Refractive index, effective hole mass and birefringence of crystals that contain silicon

Calculations with PBEsol in VASP give the refractive index, effective hole mass and birefringence of the 7 crystals that contain silicon listed here.

```
crystal           long-wavelength refractive index  hole mass (mₑ)  birefringence, extraordinary less ordinary index
AlAgSiS4 (I-4)                               2.387             1.3                                              0.00
SiPb6O8 (F-43m)                              2.303             2.1                                              0.00
Si3N4 (P6_3/m)                               2.075             1.0                                              0.02
Si4PbC5 (I-4)                                2.938             0.5                                              0.02
SiC (R3m)                                    2.683             0.6                                              0.05
Si2GeC3 (P6_3mc)                             2.730             0.6                                              0.05
SiSe2 (P3_221)                               2.891             0.8                                              0.32
```

Of the crystals in the table, SiPb6O8 has the largest effective hole mass at 2.1 mₑ, and Si4PbC5 has the smallest, at 0.5 mₑ. There is a tendency for the effective hole mass to be smaller where the refractive index is higher. The trend does not hold everywhere. Compared with SiC, SiSe2 has a higher refractive index (2.891 against 2.683), but its effective hole mass is larger (0.8 mₑ against 0.6 mₑ). On average, the effective hole mass is 0.6 mₑ for the 3 crystals that contain carbon and 1.3 mₑ for the rest.